The electron affinity and band gap of films that contain bromine

The table below gives the electron affinity and band gap of 9 films that contain bromine. All values come from HSE06@PBE calculations carried out in GPAW. A relaxation with PBE precedes these calculations and fixes the crystal structures.

| crystal | crystal structure | film | electron affinity (eV) | band gap (eV) |
|---|---|---|---|---|
| Li3AgBrCl3(100) | I4mm | 12.9 Å | 2.844 | 4.066 |
| Cs2PtBr4Cl2(110) | – | 8 Å, Cl at the surface | 4.414 | 2.857 |
| CsTlBrCl(110) | P4mm | 13.7 Å | 1.676 | 4.093 |
| Cs2SnI4Br2(101) | I4/mmm | 6.8 Å | 4.760 | 1.597 |
| SrBr2(100) | Pnma | 17.3 Å | 2.083 | 5.528 |
| Sr2IBrCl2(11-20) | R3m | 9.6 Å | 2.557 | 4.733 |
| CsAlBr4(001) | Pnma | 5.1 Å | 1.987 | 5.644 |
| Cs2PtBr6(110) | – | 8 Å, Br at the surface | 4.481 | 2.749 |
| PbSbBrO2(100) | I4mm | 7.9 Å | 3.348 | 2.879 |

For the band gap, CsAlBr4(001) marks the upper end of the table at 5.644 eV, and Cs2SnI4Br2(101) marks the lower end at 1.597 eV. Crystals with a larger band gap mostly have a smaller electron affinity. One exception concerns SrBr2(100) and CsTlBrCl(110): SrBr2(100) has the larger band gap, 5.528 eV compared with 4.093 eV, but its electron affinity, 2.083 eV, is larger than the 1.676 eV of CsTlBrCl(110).